Below are transverse speed of sound, density and elastic constant C11 of 7 crystals of space group R-3 that contain oxygen. All values were calculated in the unnamed code with LDA.

```
crystal	transverse speed of sound (km/s)	density (g/cm³)	C11 (GPa)
ScAlO3	5.071	4.1	388.2
MgSiO3	5.860	3.9	461.8
ScGaO3	4.074	5.3	364.3
ScInO3	3.602	5.9	322.0
MgGeO3	4.584	5.1	380.2
YScO3	3.870	4.8	304.0
MgTiO3	4.848	4.0	351.4
```

- On the whole, the density is lower where the transverse speed of sound is higher.
- The trend does not hold for ScAlO3 and MgTiO3. ScAlO3 has the higher transverse speed of sound, 5.071 km/s against 4.848 km/s, but its density is higher, 4.1 g/cm³ against 4.0 g/cm³.
- At 5.9 g/cm³, the density of ScInO3 is the highest density in the table. At 3.9 g/cm³, that of MgSiO3 is the lowest density.